Crystals of the NiAs type and their Fermi velocity and lattice parameter a

Here are 15 crystals of the NiAs type. The columns show Fermi velocity and lattice parameter a. These are calculated values. The method is AM05, and the program is VASP 6.6.1.

| crystal | mean Fermi velocity (×10⁵ m/s) | a (Å) |
|---|---|---|
| ZnTe | 5.473 | 4.010 |
| TiSn | 2.455 | 3.775 |
| CdTe | 4.605 | 4.260 |
| RhSn | 8.261 | 3.887 |
| PtSn | 9.863 | 4.119 |
| SiGe | 11.647 | 3.713 |
| PtAs | 6.842 | 3.869 |
| MnTe | 3.262 | 3.986 |
| MnBi | 5.191 | 4.223 |
| ZrN | 4.652 | 3.165 |
| PtBi | 8.963 | 4.363 |
| ScTe | 3.450 | 4.047 |
| RhBi | 6.499 | 4.106 |
| HfN | 4.986 | 3.107 |
| NiS | 3.552 | 3.402 |

There is no clear trend between the lattice parameter a and the Fermi velocity. High and low values are mixed. PtBi has the largest lattice parameter a in the table, at 4.363 Å. HfN has the smallest, at 3.107 Å. Averages help here. The 3 crystals that contain bismuth reach a mean lattice parameter a of 4.231 Å. The rest give a mean of 3.778 Å.